# Computed volume per atom and density for crystals of three elements

We calculated the volume per atom and density of 14 crystals of three elements with PET-OMAD-S, using UPET 0.3.1, and collected the results in the table. The mean atomic mass is not a calculated result. It follows directly from the formula.

```
crystal   structure  mean atomic mass (u)  volume per atom (Å³)  density (g/cm³)
AlGaH6         Imma                 12.84                  12.1            1.765
CaCN2          R-3m                 20.03                  14.3            2.331
Si6GeSn         R3m                 44.98                  21.9            3.417
Rb4I3F        Pm-3m                 92.70                  44.2            3.479
Cs2SnBr6      Fm-3m                 95.99                  35.0            4.553
GaB2N3         Imm2                 22.23                   7.4            4.985
MgSiSb2        R-3m                 73.98                  23.5            5.224
Sr2HfO4      I4/mmm                 59.68                  15.0            6.627
ZnCd5Se6      P-3m1                 91.77                  21.6            7.044
BiSbTe3        C2/m                142.71                  32.1            7.379
In3NiPd        P3m1                101.91                  18.5            9.130
CuAu3Sn4       C2/m                141.16                  21.4           10.936
AlTl5Bi6     I4/mmm                191.90                  29.0           10.996
Hf2CN          R-3m                 95.75                  11.8           13.458
```

Among these crystals, AlGaH6 has the lowest density (1.765 g/cm³) and Hf2CN the highest (13.458 g/cm³). Compare the density and mean atomic mass columns: a higher density tends to go with a higher mean atomic mass. Not every pair follows this. For Hf2CN and BiSbTe3 the density is 13.458 g/cm³ and 7.379 g/cm³, and the mean atomic mass is 95.75 u and 142.71 u, so Hf2CN has the higher density but the lower mean atomic mass. Although the atoms of BiSbTe3 are heavier than those of Hf2CN, it is the less dense of the two, because its volume per atom of 32.1 Å³ is larger than the 11.8 Å³ of Hf2CN. The same happens with Sr2HfO4 and Rb4I3F: the density of Sr2HfO4 is higher (6.627 g/cm³ against 3.479 g/cm³), but its mean atomic mass of 59.68 u is lower than the 92.70 u of Rb4I3F. Why is Rb4I3F less dense than Sr2HfO4 when its atoms are heavier? Density is mean atomic mass divided by volume per atom, and the volume per atom of Rb4I3F is 44.2 Å³, compared with 15.0 Å³ for Sr2HfO4. That explains it.